The change in volume per atom, density of states near the Fermi level, distance to the site's neighbours and substitution energy of cadmium-doped crystals from calculation

The calculations used r2SCAN as implemented in the unnamed plane-wave code. They were carried out for 12 cadmium-doped crystals. The table gives the resulting change in volume per atom, density of states near the Fermi level, distance to the site's neighbours and substitution energy.

```json
[
  {"crystal": "CaYMg4", "crystal structure": "F-43m", "defect": "Cd-doped, cell of 24 atoms", "change in volume (%)": -1.055, "DOS within 0.4 eV of the Fermi level (states/eV per atom)": 0.69, "mean distance to neighbours (Å)": 3.0144, "substitution energy (eV)": -0.5},
  {"crystal": "ScGaInSb3", "crystal structure": "I4mm", "defect": "Cd-doped, cell of 30 atoms", "change in volume (%)": -0.473, "DOS within 0.4 eV of the Fermi level (states/eV per atom)": 0.43, "mean distance to neighbours (Å)": 3.0096, "substitution energy (eV)": 0.3},
  {"crystal": "Ca3InO", "crystal structure": "Pm-3m", "defect": "Cd-doped, cell of 35 atoms", "change in volume (%)": -0.440, "DOS within 0.4 eV of the Fermi level (states/eV per atom)": 0.42, "mean distance to neighbours (Å)": 2.8367, "substitution energy (eV)": 1.2},
  {"crystal": "In", "crystal structure": "I4/mmm", "defect": "Cd-doped, cell of 27 atoms", "change in volume (%)": -0.550, "DOS within 0.4 eV of the Fermi level (states/eV per atom)": 0.42, "mean distance to neighbours (Å)": 3.3049, "substitution energy (eV)": 0.1},
  {"crystal": "Al12CuRu", "crystal structure": "Amm2", "defect": "Cd-doped, cell of 56 atoms", "change in volume (%)": 0.834, "DOS within 0.4 eV of the Fermi level (states/eV per atom)": 0.37, "mean distance to neighbours (Å)": 2.9194, "substitution energy (eV)": 0.6},
  {"crystal": "In2Ag", "crystal structure": "I4/mcm", "defect": "Cd-doped, cell of 24 atoms", "change in volume (%)": 1.454, "DOS within 0.4 eV of the Fermi level (states/eV per atom)": 0.37, "mean distance to neighbours (Å)": 3.0040, "substitution energy (eV)": 0.3},
  {"crystal": "Nb2AlC", "crystal structure": "P6_3/mmc", "defect": "Cd-doped, cell of 32 atoms", "change in volume (%)": 1.055, "DOS within 0.4 eV of the Fermi level (states/eV per atom)": 0.36, "mean distance to neighbours (Å)": 3.0198, "substitution energy (eV)": 1.1},
  {"crystal": "ThAl2Au2", "crystal structure": "P4/nmm", "defect": "Cd-doped, cell of 30 atoms", "change in volume (%)": 0.862, "DOS within 0.4 eV of the Fermi level (states/eV per atom)": 0.36, "mean distance to neighbours (Å)": 2.6705, "substitution energy (eV)": 1.7},
  {"crystal": "AlCo2Si2", "crystal structure": "P-3m1", "defect": "Cd-doped, cell of 45 atoms", "change in volume (%)": 1.435, "DOS within 0.4 eV of the Fermi level (states/eV per atom)": 0.35, "mean distance to neighbours (Å)": 2.4624, "substitution energy (eV)": 2.6},
  {"crystal": "CuAu", "crystal structure": "P4/mmm", "defect": "Cd-doped, cell of 32 atoms", "change in volume (%)": 0.409, "DOS within 0.4 eV of the Fermi level (states/eV per atom)": 0.27, "mean distance to neighbours (Å)": 2.7764, "substitution energy (eV)": 0.1},
  {"crystal": "AlAs", "crystal structure": "NiAs type", "defect": "Cd-doped, cell of 48 atoms", "change in volume (%)": 1.240, "DOS within 0.4 eV of the Fermi level (states/eV per atom)": 0.24, "mean distance to neighbours (Å)": 2.7562, "substitution energy (eV)": 1.2},
  {"crystal": "MoP2", "crystal structure": "Cmc2_1", "defect": "Cd-doped, cell of 36 atoms", "change in volume (%)": 2.223, "DOS within 0.4 eV of the Fermi level (states/eV per atom)": 0.22, "mean distance to neighbours (Å)": 2.6633, "substitution energy (eV)": 4.3}
]
```

In most pairs of crystals, the one with the higher density of states near the Fermi level has the smaller change in volume per atom. Cd-doped In2Ag does not fit this pattern when set beside Cd-doped CuAu. Its density of states near the Fermi level is higher, 0.37 states/eV per atom against 0.27 states/eV per atom. Its change in volume per atom is larger, 1.454 % against 0.409 %. The 4 crystals that contain indium have a mean change in volume per atom of -0.002 %. The others have a mean of 0.875 %.